# Table of minimum optical phonon frequency, maximum zone-centre phonon frequency without LO shift and formation energy for crystals of three elements

The table below covers 9 crystals of three elements. For each one it gives the minimum optical phonon frequency, maximum zone-centre phonon frequency without LO shift and formation energy as I computed them with PET-OMAD-S in UPET.

| crystal | structure | min. optical phonon at Γ (cm⁻¹) | max. phonon at Γ, no LO shift (cm⁻¹) | formation energy (eV/atom) |
|---|---|---|---|---|
| Hf3Ge5Sn2 | R3m | -26.1 | 225.2 | 0.2874 |
| Sn2NCl | R-3m | -45.9 | 197.9 | -0.0509 |
| Li3MgTl4 | P-4m2 | -40.7 | 282.4 | -0.1341 |
| ZnGeN2 | P3m1 | 120.3 | 760.1 | -0.1489 |
| HfSi7C8 | P3m1 | -88.5 | 896.8 | -0.1760 |
| In2PBr | Pmn2_1 | 34.5 | 315.5 | -0.2375 |
| AlIn3P4 | P-4m2 | 60.3 | 405.7 | -0.2839 |
| Al5BP6 | Cm | 96.8 | 602.8 | -0.4247 |
| Ta4VC5 | I4/mmm | 79.4 | 792.5 | -0.6314 |

I see a tendency for a higher maximum zone-centre phonon frequency without LO shift to come with a lower formation energy, with a few entries that don't follow it. It doesn't hold for every pair. For HfSi7C8 I get a maximum zone-centre phonon frequency without LO shift of 896.8 cm⁻¹ and a formation energy of -0.1760 eV/atom, for Al5BP6 a maximum zone-centre phonon frequency without LO shift of 602.8 cm⁻¹ and a formation energy of -0.4247 eV/atom, so HfSi7C8 has the higher maximum zone-centre phonon frequency without LO shift but its formation energy is higher. Hf3Ge5Sn2 has the highest formation energy in the table at 0.2874 eV/atom, and Ta4VC5 has the lowest formation energy at -0.6314 eV/atom. Some frequencies in the table are negative. This is the usual way of writing imaginary frequencies, and their presence means the structure is not stable as given.